Here we give the refractive index and band gap for 8 crystals of three elements. These are calculated values, obtained with r2SCAN+D3(BJ)-ATM in the unnamed plane-wave code. The atomic positions and cell shapes had already been relaxed with r2SCAN, not with the method used for these calculations.

```
crystal          long-wavelength refractive index  band gap (eV)
YNbO4 (I4_1/a)                              2.103           4.36
SiGeO4 (I4_1md)                             1.897           4.02
ThZr2O6 (C2/m)                              2.041           5.02
SiCN2 (Pmn2_1)                              2.265           1.97
ThTi2O6 (C2/m)                              2.248           3.44
HfSiO4 (I4_1md)                             2.010           3.97
MgAl2O4 (R3m)                               1.718           5.49
ScNbO4 (I4_1/a)                             2.274           3.84
```

On the whole, the higher the refractive index, the smaller the band gap. YNbO4 goes against the trend when set beside HfSiO4. Its refractive index is higher, 2.103 against 2.010, while its band gap is larger, 4.36 eV against 3.97 eV.

The refractive index ranges from 1.718 for MgAl2O4 to 2.274 for ScNbO4. With almost equal refractive index, 2.265 for SiCN2 and 2.274 for ScNbO4, the two crystals still differ clearly in band gap: 1.97 eV and 3.84 eV.